# Calculated values of work function and density of states near the Fermi level, films that contain titanium

Values of work function and density of states near the Fermi level were calculated for 10 films that contain titanium using PBEsol in SIESTA and are tabulated here. Before the present calculations, each structure was relaxed with r2SCAN.

```json
[
  {"crystal": "Ti2CN(11-20)", "crystal structure": "R-3m", "film": "9.0 Å", "work function (eV)": 3.351, "DOS within 0.2 eV of the Fermi level (states/eV per atom)": 0.466},
  {"crystal": "TiGaNi(10-10)", "crystal structure": "P-62m", "film": "5.8 Å", "work function (eV)": 3.942, "DOS within 0.2 eV of the Fermi level (states/eV per atom)": 1.203},
  {"crystal": "TiCu2AgW(110)", "crystal structure": "I4mm", "film": "7.7 Å", "work function (eV)": 3.849, "DOS within 0.2 eV of the Fermi level (states/eV per atom)": 0.955},
  {"crystal": "TiNbC2(11-20)", "crystal structure": "R-3m", "film": "6.2 Å", "work function (eV)": 3.574, "DOS within 0.2 eV of the Fermi level (states/eV per atom)": 0.602},
  {"crystal": "LaTiO3(100)", "crystal structure": "Pnma", "film": "5.6 Å", "work function (eV)": 2.170, "DOS within 0.2 eV of the Fermi level (states/eV per atom)": 0.526},
  {"crystal": "TiNiGe2(100)", "crystal structure": "Pmn2_1", "film": "5.8 Å", "work function (eV)": 4.395, "DOS within 0.2 eV of the Fermi level (states/eV per atom)": 0.825},
  {"crystal": "Ti4Al3(0001)", "crystal structure": "P6_3/m", "film": "9.0 Å", "work function (eV)": 4.003, "DOS within 0.2 eV of the Fermi level (states/eV per atom)": 1.131},
  {"crystal": "TiAlN2(11-20)", "crystal structure": "R-3m", "film": "4.3 Å", "work function (eV)": 3.591, "DOS within 0.2 eV of the Fermi level (states/eV per atom)": 0.598},
  {"crystal": "Ti3Sn(10-10)", "crystal structure": "P6_3/mmc", "film": "10.1 Å", "work function (eV)": 4.004, "DOS within 0.2 eV of the Fermi level (states/eV per atom)": 1.477},
  {"crystal": "ZrTiCN(110)", "crystal structure": "P4/mmm", "film": "4.5 Å", "work function (eV)": 2.756, "DOS within 0.2 eV of the Fermi level (states/eV per atom)": 0.359}
]
```

The largest and smallest values of density of states near the Fermi level are found for Ti3Sn(10-10) (1.477 states/eV per atom) and ZrTiCN(110) (0.359 states/eV per atom) respectively. As a rule, the work function rises as the density of states near the Fermi level rises, although individual crystals deviate. Compare TiGaNi(10-10) and TiNiGe2(100): the density of states near the Fermi level is 1.203 states/eV per atom for TiGaNi(10-10) and 0.825 states/eV per atom for TiNiGe2(100), so TiGaNi(10-10) has the higher density of states near the Fermi level. Its work function is nevertheless smaller, at 3.942 eV against 4.395 eV. Splitting the table, the 3 crystals that contain nitrogen give a mean density of states near the Fermi level of 0.474 states/eV per atom and the others a mean of 0.960 states/eV per atom.